For this exercise we take 8 crystals that contain selenium and tabulate their volume per atom, Poisson's ratio and shear modulus, values that were calculated with bond-order using LAMMPS.

\begin{tabular}{lrrrr}
\hline
crystal & structure & volume per atom (Å³) & Poisson's ratio & shear modulus (GPa) \\
\hline
Cd5Te4Se & R3m & 32.7 & 0.313 & 16.80 \\
Cd4Te3Se & P-43m & 32.3 & 0.309 & 17.70 \\
Cd2TeSe & P3m1 & 30.7 & 0.319 & 17.90 \\
Cd2TeSe & R3m & 30.7 & 0.322 & 17.63 \\
Cd2TeSe & P-4m2 & 30.6 & 0.312 & 18.79 \\
Cd2TeSe & Pmn2\_1 & 30.6 & 0.315 & 18.34 \\
Cd4TeSe3 & P-43m & 29.1 & 0.328 & 16.28 \\
CdSe & zinc blende & 27.6 & 0.342 & 18.51 \\
\hline
\end{tabular}

Broadly speaking, the crystals with a larger volume per atom are those with a lower Poisson's ratio, though the link is a tendency rather than a rule. A case that runs against it is Cd2TeSe (P3m1), whose volume per atom of 30.7 Å³ exceeds the 30.6 Å³ of Cd2TeSe (P-4m2), while its Poisson's ratio of 0.319 is higher than the value for Cd2TeSe (P-4m2), 0.312.